Each row of the table is one of 6 crystals of space group P3m1 that contain nitrogen, and the columns give the shear modulus, elastic constant C12 and formation energy. These numbers were not measured but calculated, with MACE-MPA-0 in MACE.

```json
[
  {"crystal": "Sc2AlGaN4", "shear modulus (GPa)": 58.18, "C12 (GPa)": 110.35, "formation energy (eV/atom)": -1.279},
  {"crystal": "TaCrWN3", "shear modulus (GPa)": 120.86, "C12 (GPa)": 200.54, "formation energy (eV/atom)": -0.548},
  {"crystal": "Nb4MoCN4", "shear modulus (GPa)": 135.25, "C12 (GPa)": 267.92, "formation energy (eV/atom)": -0.744},
  {"crystal": "Al2Ga6As7N", "shear modulus (GPa)": 27.94, "C12 (GPa)": 66.06, "formation energy (eV/atom)": -0.318},
  {"crystal": "VFe2N3", "shear modulus (GPa)": 28.96, "C12 (GPa)": 122.45, "formation energy (eV/atom)": -0.371},
  {"crystal": "TiTa2NbN4", "shear modulus (GPa)": 174.12, "C12 (GPa)": 218.99, "formation energy (eV/atom)": -1.272}
]
```

In this table, a higher formation energy mostly comes with a lower shear modulus. We should read this as a tendency, since not every pair of crystals follows it. We can see an exception when we compare Nb4MoCN4 with Sc2AlGaN4. Nb4MoCN4 has the higher formation energy (-0.744 eV/atom against -1.279 eV/atom), and yet its shear modulus of 135.25 GPa is higher than the 58.18 GPa of Sc2AlGaN4. For Sc2AlGaN4 the formation energy is -1.279 eV/atom, and for TiTa2NbN4 it is -1.272 eV/atom, which is very close. The shear modulus of the two is not close at all: 58.18 GPa compared with 174.12 GPa.